**Fermi velocity and maximum atomic spin moment for a set of crystals of space group P-6m2**

This file holds Fermi velocity and maximum atomic spin moment for 11 crystals of space group P-6m2. The values come from PBEsol calculations run in FLEUR. The structures used here come from an earlier relaxation with PBE. Unlike the other values, the mean atomic mass does not come from the calculations. It is fixed by the formula.

```
crystal  mean Fermi velocity (×10⁵ m/s)  mean atomic mass (u)  max. spin moment of an atom (μB)
Mn2BiSb                             5.1                110.15                             3.466
MnZn3                               4.2                 62.77                             2.461
CoRu2Mo                             3.5                 89.26                             1.375
Co3Rh                               3.1                 69.93                             1.828
Co3Mo                               3.1                 68.19                             1.719
NbVC2                               2.8                 41.97                             0.322
Co3Ir                               2.7                 92.25                             1.765
CoNiRu2                             2.6                 79.94                             0.000
VWSb2                               2.5                119.58                             0.003
NbCrN2                              2.3                 43.23                             0.519
AlCo2Ni                             1.9                 50.89                             1.411
```

In most cases, the maximum atomic spin moment is larger where the Fermi velocity is higher. This is a tendency, not a rule. One exception is CoRu2Mo. It has a higher Fermi velocity than Co3Ir (3.5 ×10⁵ m/s against 2.7 ×10⁵ m/s), but its maximum atomic spin moment is smaller (1.375 μB against 1.765 μB). NbVC2 and AlCo2Ni also break the trend. Fermi velocity: 2.8 ×10⁵ m/s for NbVC2, 1.9 ×10⁵ m/s for AlCo2Ni. Maximum atomic spin moment: 0.322 μB for NbVC2, 1.411 μB for AlCo2Ni. So NbVC2 has the higher Fermi velocity but the smaller maximum atomic spin moment.